For 9 crystals of space group R-3 we have calculated the density, volume per atom and band gap with PBEsol, using VASP, and the results are collected in the following table.

```
crystal,density (g/cm³),volume per atom (Å³),band gap (eV)
CsAsF6,3.90,17.1,5.4
RbAsF6,3.70,15.4,5.2
KAsF6,3.32,14.3,5.1
CaLa2TiO6,5.72,13.4,3.2
La2MnCdO6,7.06,12.7,1.8
In6TeO12,7.13,12.4,1.2
Cu2WSnO6,7.97,10.9,0.6
AgSbS2,5.61,21.7,0.3
Li2NbOsO6,6.30,10.4,0.0
```

In most cases, a crystal with a larger volume per atom has a lower density, though this should be read as a tendency rather than a strict rule. The tendency does not hold for AgSbS2 and KAsF6. With a larger volume per atom (21.7 Å³ against 14.3 Å³), AgSbS2 still has a higher density (5.61 g/cm³ against 3.32 g/cm³). The atoms of AgSbS2 are heavier on average than those of KAsF6, at 73.4 u against 28.5 u. Because density equals mean atomic mass divided by volume per atom, this is why AgSbS2 is denser even though each of its atoms occupies more room. We see the same kind of departure in In6TeO12 and Li2NbOsO6. Of the two, In6TeO12 has the larger volume per atom, with 12.4 Å³ against 10.4 Å³ for Li2NbOsO6, and yet the density of In6TeO12, 7.13 g/cm³, is higher than that of Li2NbOsO6, 6.30 g/cm³. One might expect In6TeO12, with its larger volume per atom, to be less dense than Li2NbOsO6. It is denser because its mean atomic mass is 53.1 u, compared with 39.3 u for Li2NbOsO6, and density is simply this mass divided by the volume per atom. The density is highest for Cu2WSnO6, where it reaches 7.97 g/cm³, and lowest for KAsF6, where it comes to 3.32 g/cm³.